## Computed defect formation energy, maximum shift of a host atom and outward shift of the neighbours for a set of point defects in crystals that contain gallium

The table below lists the defect formation energy, maximum shift of a host atom and outward shift of the neighbours of 7 point defects in crystals that contain gallium, calculated with SevenNet-l3i5+D3(BJ) in SevenNet.

```
crystal	crystal structure	defect	defect formation energy (eV)	max. shift of a host atom (Å)	mean outward shift of neighbours (Å)
GaAs	zinc blende	Ga vacancy, cell of 31 atoms	2.12	0.305	-0.305
AlGaO3	C2/m	Al-on-Ga antisite, cell of 30 atoms	-2.92	0.082	-0.061
AlGaInN3	P3m1	Al-on-Ga antisite (site 1 of 2), cell of 36 atoms	-1.74	0.058	-0.057
Cs2LiGaF6	P-3m1	Cs vacancy, cell of 29 atoms	5.15	0.118	0.043
GaAlAs2	R3m	As-on-Ga antisite, cell of 28 atoms	1.16	0.060	0.057
AlGa2As3	Imm2	As-on-Al antisite, cell of 30 atoms	1.39	0.076	0.070
Sc3Al2GaN6	R3	Sc vacancy, cell of 23 atoms	9.78	0.399	0.146
```

Of the crystals listed, the Sc vacancy in Sc3Al2GaN6 has the highest defect formation energy (9.78 eV) and the Al-on-Ga antisite in AlGaO3 the lowest (-2.92 eV). There is a broad tendency for a higher defect formation energy to go with a larger maximum shift of a host atom. For the As-on-Ga antisite in GaAlAs2 and the Al-on-Ga antisite in AlGaO3 the pattern is reversed: the As-on-Ga antisite in GaAlAs2 has the higher defect formation energy (1.16 eV vs -2.92 eV) but the smaller maximum shift of a host atom (0.060 Å vs 0.082 Å). The energies below are for neutral defects, taking the pure elements as the source and sink of the exchanged atoms.